Using GPAW 26.7.0 and r2SCAN, we determined the effective hole mass, minimum direct gap and effective electron mass of 6 crystals of space group P3m1. The table summarizes these results. All calculations used structures previously relaxed with r2SCAN+D3(BJ).

| crystal | hole mass (mₑ) | minimum direct gap (eV) | electron mass (mₑ) |
|---|---|---|---|
| SnPbS4 | 1.50 | 1.0 | 0.41 |
| SiSnS4 | 0.69 | 1.7 | 0.45 |
| Sn4TeSe4S3 | 0.65 | 1.0 | 0.39 |
| Al2TeSe | 0.43 | 1.9 | 0.65 |
| TiSnS4 | 0.28 | 0.8 | 0.90 |
| Al2Ga6TeSe7 | 0.28 | 1.1 | 0.46 |

Across the table, the effective hole mass mostly decreased where the effective electron mass increased. The comparison of SnPbS4 with Sn4TeSe4S3 ran counter to this: an effective electron mass of 0.41 mₑ against 0.39 mₑ came with an effective hole mass of 1.50 mₑ against 0.65 mₑ, so the effective hole mass of SnPbS4 was larger.